## Results for crystals of space group I4/mmm: formation energy and net spin moment per atom

We calculated the formation energy and net spin moment per atom of 18 crystals of space group I4/mmm with PBEsol, using GPAW. The results are collected in the table.

```
crystal        formation energy (eV/atom)  net moment per atom (μB)
Mn2FeCo5                           0.0457                      2.12
Fe2CoCu                            0.0878                      1.66
Fe4CoNi3                          -0.0229                      1.64
Mn3Ga2Co6Si                       -0.3144                      1.09
Co2Ag                              0.2737                      1.08
Co2NiCu                            0.1127                      0.96
LaMn4In8                          -0.0242                      0.82
InCo2Ni                            0.1206                      0.77
LaMn4Zn8                           0.0243                      0.77
LuFe2B2C                          -0.3972                      0.52
CdFe4P4S                           0.1318                      0.33
Rb3CrBr6                          -1.4244                      0.30
Rb3RuF6                           -2.2549                      0.10
Y2NiO4                            -2.7980                      0.10
CeCu2Ge2                          -0.5263                      0.08
Cs2CuCl4                          -1.4423                      0.08
Al8CoNiPt2Ru4                     -0.7600                      0.03
Ba2CuI2Cl4                        -1.6700                      0.03
```

We split the table into the 8 crystals that contain cobalt and the rest. Their mean net spin moments per atom were 1.17 μB and 0.31 μB. Crystals with a larger net spin moment per atom mostly had a higher formation energy as well, though not in every case. The trend did not hold for Mn3Ga2Co6Si and CdFe4P4S: Mn3Ga2Co6Si had the larger net spin moment per atom (1.09 μB, against 0.33 μB for CdFe4P4S), but its formation energy, -0.3144 eV/atom, was lower than that of CdFe4P4S, 0.1318 eV/atom.